**Calculated density and mean nearest-neighbour distance of crystals that contain palladium**

The table lists the density and mean nearest-neighbour distance of 10 crystals that contain palladium, calculated with PBEsol in VASP. Unlike the other columns, the mean atomic mass follows directly from each formula.

```
crystal,structure,density (g/cm³),mean nearest-neighbour distance (Å),mean atomic mass (u)
Ca2MgCdPd,Imm2,4.34,2.8908,64.66
Sc2PdPtBi2,R3m,10.08,2.7758,134.90
PdPt5Sn8,P2/m,11.49,2.7024,145.11
Au3Pd4Sn2,P-3m1,11.73,2.6696,139.33
Cu2PdSn,Heusler,10.10,2.6592,88.06
Mn2FePd3,Pmmm,9.64,2.6551,80.83
Zn3AlPd2Pt2,Fmm2,12.32,2.6355,103.27
Co7Pd2Sn3,P3m1,10.15,2.4973,81.79
PdPtSiGe,Pmn2_1,10.85,2.4497,100.55
Fe2CoPdB2,Pma2,8.80,2.1455,49.78
```

Zn3AlPd2Pt2 has the highest density, 12.32 g/cm³, while Ca2MgCdPd has the lowest, 4.34 g/cm³. Across the table, the density tends to be higher in crystals whose mean atomic mass is higher.

Sc2PdPtBi2 departs from this pattern relative to Co7Pd2Sn3. Its mean atomic mass is higher, 134.90 u against 81.79 u, while its density is lower, 10.08 g/cm³ against 10.15 g/cm³. Another case runs against the trend: PdPt5Sn8 has a higher mean atomic mass than Zn3AlPd2Pt2 (145.11 u and 103.27 u), but the density of PdPt5Sn8 is lower, with 11.49 g/cm³ against 12.32 g/cm³. PdPt5Sn8 has the heavier atoms yet is the less dense of the two. Its atoms take up more room, with a volume per atom of 21.0 Å³ against 13.9 Å³ for Zn3AlPd2Pt2. Since density is mean atomic mass divided by volume per atom, this larger volume accounts for the lower density. The 4 crystals that contain platinum have a mean density of 11.19 g/cm³, the others one of 9.13 g/cm³.